### Computed surface energy and electron affinity for films that contain arsenic

This table holds surface energy and electron affinity for 13 films that contain arsenic. The calculations used PBEsol as implemented in VASP 6.6.1.

| crystal | crystal structure | film | surface energy (J/m²) | electron affinity (eV) |
|---|---|---|---|---|
| MgGeAs2(110) | I-42d | 8.4 Å | 0.6 | 4.37 |
| BaGa2As2(010) | P2_1/c | 19.7 Å | 0.8 | 2.70 |
| GaAs(110) | zinc blende | 18.1 Å | 0.7 | 4.13 |
| Ga2InAs3(110) | Cmc2_1 | 8.0 Å | 0.5 | 3.83 |
| AlGa2In2As5(11-20) | R3m | 6.2 Å | 0.6 | 4.78 |
| AlGa2As3(100) | Imm2 | 4.0 Å | 0.6 | 3.75 |
| Ga3In2As5(100) | C2 | 18.5 Å | 0.8 | 3.91 |
| InAs(110) | zinc blende | 8.6 Å | 0.5 | 4.07 |
| Ga2BiAs(11-20) | R3m | 4.2 Å | 0.4 | 3.75 |
| Ga3Sb2As(100) | I-4m2 | 8.5 Å | 0.6 | 4.16 |
| B2AsN(010) | C2/m | 5.3 Å | 1.0 | 5.08 |
| Ga5As3P2(100) | Imm2 | 3.9 Å | 0.6 | 3.73 |
| GaIn2SbAs2(11-20) | P3m1 | 6.5 Å | 0.5 | 4.60 |

Of all crystals here, B2AsN(010) has the largest electron affinity (5.08 eV) and BaGa2As2(010) the smallest electron affinity (2.70 eV). We see no clear link between the electron affinity and the surface energy here.